Table of maximum atomic spin moment and substitution energy for point defects in crystals that contain iron

The table lists the maximum atomic spin moment and substitution energy of 8 point defects in crystals that contain iron, calculated with PBEsol in Quantum ESPRESSO.

| crystal | crystal structure | defect | max. spin moment of an atom (μB) | substitution energy (eV) |
|---|---|---|---|---|
| AlFeBi2O6 | R3 | Mg-doped, cell of 40 atoms | 3.6 | 1.8 |
| NbFeO4 | Cmmm | N-doped, +2% biaxial strain in the (001) plane, cell of 24 atoms | 3.6 | 3.5 |
| FeCo2Si | Heusler | Ru-doped, cell of 32 atoms | 2.8 | 1.2 |
| FeCo | CsCl type | Rh-doped, cell of 32 atoms | 2.7 | 0.4 |
| Fe2Ni | CdI2 type | Pt-doped, cell of 27 atoms | 2.5 | -0.3 |
| Fe7Co | Im-3m | Ru-doped, cell of 32 atoms | 2.4 | 0.6 |
| Fe | bcc | Ni-doped, cell of 32 atoms | 2.3 | 0.2 |
| Ba3TiFe2O9 | P-3m1 | Zn-doped, cell of 30 atoms | 2.1 | 0.5 |

Averaged over the 3 crystals that contain oxygen, the maximum atomic spin moment is 3.1 μB. The remaining crystals average 2.5 μB. As a tendency, the maximum atomic spin moment increases with the substitution energy. An exception appears when Zn-doped Ba3TiFe2O9 is compared with Pt-doped Fe2Ni. With a substitution energy of 0.5 eV against -0.3 eV, Zn-doped Ba3TiFe2O9 has the higher substitution energy, while its maximum atomic spin moment (2.1 μB) is smaller than that of Pt-doped Fe2Ni (2.5 μB).

Every defect carries no charge. The reference for exchanged atoms is the pure elements.